For 11 crystals of space group P3m1, the minimum direct gaps given below were obtained from RPBE calculations performed with VASP 6.6.1. The crystal structures had previously been relaxed with PBEsol. The mean atomic mass listed in the table follows from the composition and requires no calculation.

\begin{tabular}{lrr}
\hline
crystal & minimum direct gap (eV) & mean atomic mass (u) \\
\hline
ScAlN2 & 3.3 & 25 \\
GaAlN2 & 2.8 & 31 \\
GaBP2 & 1.1 & 36 \\
ScGaN2 & 2.5 & 36 \\
HfSi3C4 & 1.0 & 39 \\
CaZnCdO3 & 0.8 & 44 \\
Al2InAsP2 & 1.8 & 51 \\
GaInN2 & 0.3 & 53 \\
CaInAs & 0.7 & 77 \\
SrInAs & 0.8 & 92 \\
BaInAs & 0.8 & 109 \\
\hline
\end{tabular}

In general, a higher mean atomic mass is accompanied by a smaller minimum direct gap. One departure from the trend involves BaInAs and GaInN2: BaInAs has the higher mean atomic mass of the two (109 u versus 53 u) but the larger minimum direct gap (0.8 eV versus 0.3 eV). Among the crystals considered, ScAlN2 has the largest minimum direct gap (3.3 eV) and GaInN2 the smallest (0.3 eV).